The table gives density, formation energy and mean nearest-neighbour distance for 7 crystals that contain indium, calculated with PBE in VASP. The column of mean atomic mass needs no calculation, only the formula.

| crystal | structure | density (g/cm³) | mean atomic mass (u) | formation energy (eV/atom) | mean nearest-neighbour distance (Å) |
|---|---|---|---|---|---|
| Ga2InAg | C2/m | 7.32 | 91 | 0.028 | 2.96 |
| MnIn2FeO6 | R3 | 6.36 | 44 | −1.448 | 2.00 |
| Ga5InSb5As | Cm | 5.30 | 96 | −0.161 | 2.64 |
| AlGa3In3Sb7 | R3m | 5.18 | 102 | −0.125 | 2.73 |
| In4SeS5 | C2 | 4.93 | 70 | −0.503 | 2.60 |
| Al3GaIn2Sb6 | C2 | 4.79 | 93 | −0.141 | 2.72 |
| Al3InAs2N2 | Pm | 4.35 | 47 | −0.397 | 2.07 |

The tendency is for the mean nearest-neighbour distance to be larger in crystals whose formation energy is higher. Al3InAs2N2 goes against this. Its formation energy is higher than that of In4SeS5 (−0.397 eV/atom against −0.503 eV/atom), yet its mean nearest-neighbour distance is smaller (2.07 Å against 2.60 Å). At the top of the range in formation energy stands Ga2InAg, with 0.028 eV/atom. At the bottom stands MnIn2FeO6, with −1.448 eV/atom.